Tabulated density of states near the Fermi level and elastic constant C12 for crystals that contain niobium

For 10 crystals that contain niobium, the density of states near the Fermi level and elastic constant C12 were computed with the unnamed plane-wave code using HSE06. The values are collected in the table below.

```
crystal	structure	DOS within 0.2 eV of the Fermi level (states/eV per atom)	C12 (GPa)
NbAl5Ni2	I4/mmm	0.18	66.7
NbAl5Ir2	I4/mmm	0.06	109.5
Ta2NbSiC4	P3m1	0.17	132.8
NbZnAu6	P4/mmm	0.32	140.9
TaNb2Mo3	P4/mmm	0.58	157.5
Nb5WMo4	P4/mmm	0.55	160.0
NbMoSi	P-62m	0.26	172.1
TaNbN	P4/nmm	0.45	176.1
NbRuMo2	F-43m	0.71	183.7
NbRuMo2	P4/mmm	0.82	224.1
```

Where the density of states near the Fermi level is higher, the elastic constant C12 is usually higher too. Counter to this trend, the density of states near the Fermi level of TaNb2Mo3 (0.58 states/eV per atom) is higher than that of NbMoSi (0.26 states/eV per atom), and yet the elastic constant C12 of TaNb2Mo3 (157.5 GPa) is lower than that of NbMoSi (172.1 GPa).

Of the crystals listed, 5 contain molybdenum. Their mean elastic constant C12 is 179.5 GPa, against 125.2 GPa for the remainder. At the upper end of the elastic constant C12 values stands NbRuMo2 (P4/mmm) with 224.1 GPa. The lower end is held by NbAl5Ni2, with 66.7 GPa.